## Films that contain aluminium: electron affinity and minimum direct gap

For each of 6 films that contain aluminium, electron affinity and minimum direct gap are given. These were obtained with PBE, run in Quantum ESPRESSO 7.5. Structures were relaxed beforehand with LDA, not with the method used here.

```
crystal        crystal structure                    film  electron affinity (eV)  minimum direct gap (eV)
AlP(110)             zinc blende                   9.6 Å                   4.712                    1.292
YAlO3(11-20)                P3m1                   9.9 Å                   1.788                    2.892
ScAlN2(11-20)              P-6m2                   7.0 Å                   2.256                    1.113
InAlN2(11-20)               P3m1                   9.8 Å                   4.125                    1.079
LuAl3O6(0001)                  –  9 Å, Lu at the surface                   1.279                    0.595
Al2O3(0001)                 R-3c                  12.9 Å                   1.584                    4.747
```

In this table, the electron affinity does not follow the minimum direct gap in any clear way.